Tabulated minimum direct gap, formation energy, volume per atom and effective hole mass for crystals that contain nitrogen

The table that follows gives calculated values of minimum direct gap, formation energy, volume per atom and effective hole mass for 8 crystals that contain nitrogen. All calculations were run in SIESTA with PBE.

```
crystal        structure  minimum direct gap (eV)  formation energy (eV/atom)  volume per atom (Å³)  hole mass (mₑ)
ScAl3N4               Cm                      3.7                       -1.56                11.645             3.0
Mg3CdSi2Ge2N8         P1                      2.6                       -0.84                12.007             1.2
Mg4Zr2SiSnN8          P1                      2.6                       -1.12                13.653             2.2
YAlInN3             P2_1                      2.2                       -1.07                14.686             1.8
GeSnN2               R3m                      1.4                        0.09                17.768             1.0
Y2Sc2GaN5           C2/m                      1.3                       -1.61                12.728             0.5
Nb3Al3N8             P-6                      1.2                       -1.15                14.281             1.4
ZrGe5N8             R-3m                      0.3                       -0.20                11.279             0.2
```

- The effective hole mass ranges from 0.2 mₑ for ZrGe5N8 to 3.0 mₑ for ScAl3N4.
- The table shows a general tendency for the effective hole mass to rise with the minimum direct gap, even if individual crystals depart from it.
- The tendency is not without exceptions. Thus GeSnN2 has a larger minimum direct gap than Nb3Al3N8 (1.4 eV against 1.2 eV), yet its effective hole mass is smaller: 1.0 mₑ compared with 1.4 mₑ.
- Taken together, the 3 crystals that contain aluminium reach a mean effective hole mass of 2.1 mₑ. For the remaining crystals the mean is 1.0 mₑ.